The volume per atom, elastic constant C11 and elastic constant C33 in this table were calculated for 9 crystals of the NiAs type with r2SCAN. The calculations were run in VASP.

<table>
<tr><th>crystal</th><th>volume per atom (Å³)</th><th>C11 (GPa)</th><th>C33 (GPa)</th></tr>
<tr><td>VN</td><td>8.5</td><td>521.8</td><td>828</td></tr>
<tr><td>TaN</td><td>10.8</td><td>546.0</td><td>833</td></tr>
<tr><td>NiSe</td><td>15.2</td><td>172.0</td><td>172</td></tr>
<tr><td>AuSi</td><td>17.9</td><td>149.6</td><td>231</td></tr>
<tr><td>AlAs</td><td>18.1</td><td>160.4</td><td>180</td></tr>
<tr><td>PtSb</td><td>20.9</td><td>182.6</td><td>250</td></tr>
<tr><td>InAu</td><td>22.4</td><td>87.9</td><td>125</td></tr>
<tr><td>PtPb</td><td>22.4</td><td>136.9</td><td>230</td></tr>
<tr><td>AuPb</td><td>25.5</td><td>80.2</td><td>117</td></tr>
</table>

Crystals with a larger volume per atom mostly have a lower elastic constant C11. Not every pair follows the pattern. For PtSb and AuSi, the volumes per atom are 20.9 Å³ and 17.9 Å³, so PtSb has the larger volume per atom, yet the elastic constants C11 are 182.6 GPa and 149.6 GPa, and the elastic constant C11 of PtSb is the higher one. AuPb shows the largest volume per atom in the table (25.5 Å³), while the smallest belongs to VN (8.5 Å³). Among the 3 crystals that contain gold, the volume per atom averages 21.9 Å³, while the others average 16.0 Å³.